A computational survey of effective electron mass and minimum direct gap in crystals that contain lanthanum

The following table summarizes calculated effective electron mass and minimum direct gap for 9 crystals that contain lanthanum. The calculations employed PW91 as implemented in FLEUR MaX-R8.1. Structural relaxation preceded the present calculations and was carried out with PBEsol.

| crystal | structure | electron mass (mₑ) | minimum direct gap (eV) |
|---|---|---|---|
| LaLuAl2O6 | R32 | 1.783 | 5.01 |
| LaLuO3 | P3m1 | 1.221 | 4.38 |
| LaLuSc2O6 | R3 | 1.594 | 4.19 |
| LaAlO3 | R-3c | 0.891 | 4.09 |
| Ba2LaSbO6 | C2/m | 0.602 | 4.08 |
| LaScAl2O6 | R32 | 2.088 | 3.83 |
| LaAlO3 | cubic perovskite | 0.570 | 3.67 |
| LaSc2InO6 | R3 | 0.586 | 3.26 |
| LaYAl2O6 | Fm-3m | 0.507 | 3.17 |

With some exceptions, the crystals with a larger effective electron mass also show a larger minimum direct gap. One departure from the trend concerns LaScAl2O6 and LaLuO3: the effective electron mass of LaScAl2O6 is larger (2.088 mₑ versus 1.221 mₑ), yet its minimum direct gap (3.83 eV) is smaller than that of LaLuO3 (4.38 eV). Crystals that contain lutetium, 3 in number, show a mean effective electron mass of 1.533 mₑ, whereas the others show a mean of 0.874 mₑ.